The table holds the mean nearest-neighbour distance, surface energy and density of states near the Fermi level of 7 films with (100) faces. All values are my own calculations with PBE, run in VASP.

```
crystal,crystal structure,film,mean nearest-neighbour distance (Å),surface energy (J/m²),DOS within 0.2 eV of the Fermi level (states/eV per atom)
ZrTiSi2(100),Pmn2_1,7.5 Å,2.506,1.824,0.601
TiCu(100),P4/nmm,6.3 Å,2.562,2.008,1.107
TiAl3(100),I4/mmm,7.7 Å,2.721,1.809,0.757
Al5Co2Rh3(100),C2/m,18.0 Å,2.490,2.192,0.400
NiGe(100),Pnma,13.5 Å,2.367,1.710,0.486
YPt2Si2(100),P4/nmm,6.3 Å,2.545,1.360,0.704
NbMoSi4(100),Cmmm,6.9 Å,2.587,2.033,0.794
```

Of all entries, Al5Co2Rh3(100) comes out with the highest surface energy (2.192 J/m²), while YPt2Si2(100) has the lowest (1.360 J/m²). There is no clear tendency linking the mean nearest-neighbour distance to the surface energy among these crystals.